Crystals of space group Pm that contain oxygen: band gaps

I calculated the band gaps of 6 crystals of space group Pm that contain oxygen with PBEsol in GPAW 26.7.0, and the table below lists the results. Before these runs, the structures were relaxed with LDA. Unlike the other columns, the mean atomic mass is not computed but read off the formula.

| crystal | mean atomic mass (u) | band gap (eV) |
|---|---|---|
| Ta2VSbO10 | 49.61 | 0.88 |
| Ta2NbVO10 | 47.55 | 0.83 |
| TaNbO5 | 50.55 | 1.77 |
| TaSbO5 | 54.67 | 1.50 |
| MgZn2CdO4 | 41.43 | 0.69 |
| TaVO5 | 44.56 | 0.78 |

I get the smallest band gap for MgZn2CdO4 (0.69 eV) and the largest band gap for TaNbO5 (1.77 eV). Crystals with a larger band gap mostly have a higher mean atomic mass as well, though not in every case. I note TaNbO5 as an exception. Against TaSbO5, it has the larger band gap (1.77 eV against 1.50 eV), while its mean atomic mass is lower (50.55 u against 54.67 u). These calculations don't tell me whether all of these crystals can actually be made. Some exist only on paper.